This table holds band gap and lattice parameter a of 13 crystals with the spinel structure that contain sulfur. None of it is measured. I calculated everything with r2SCAN in the unnamed code. The mean atomic mass is not a calculated result. It follows from the formula.

| crystal | mean atomic mass (u) | band gap (eV) | a (Å) |
|---|---|---|---|
| In2HgS4 | 80 | 0.935 | 10.94 |
| In2CdS4 | 67 | 1.768 | 10.92 |
| ZnIn2S4 | 60 | 1.879 | 10.64 |
| Y2CdS4 | 60 | 1.576 | 11.25 |
| In2FeS4 | 59 | 0.000 | 10.62 |
| MgIn2S4 | 55 | 2.207 | 10.80 |
| Cr2CdS4 | 49 | 1.323 | 10.28 |
| Co2CuS4 | 44 | 0.000 | 9.43 |
| Co2NiS4 | 44 | 0.000 | 9.30 |
| CoNi2S4 | 44 | 0.000 | 9.33 |
| ZnCr2S4 | 43 | 0.934 | 10.00 |
| Ti2CuS4 | 41 | 0.000 | 9.98 |
| MnCr2S4 | 41 | 1.147 | 10.13 |

Crystals with a larger band gap mostly have a larger lattice parameter a too. ZnIn2S4 and In2HgS4 go against this. ZnIn2S4 has the larger band gap (1.879 eV against 0.935 eV), yet its lattice parameter a is smaller: 10.64 Å against 10.94 Å. MgIn2S4 and Y2CdS4 break the tendency too. MgIn2S4 has the larger band gap (2.207 eV against 1.576 eV), yet its lattice parameter a is smaller (10.80 Å against 11.25 Å).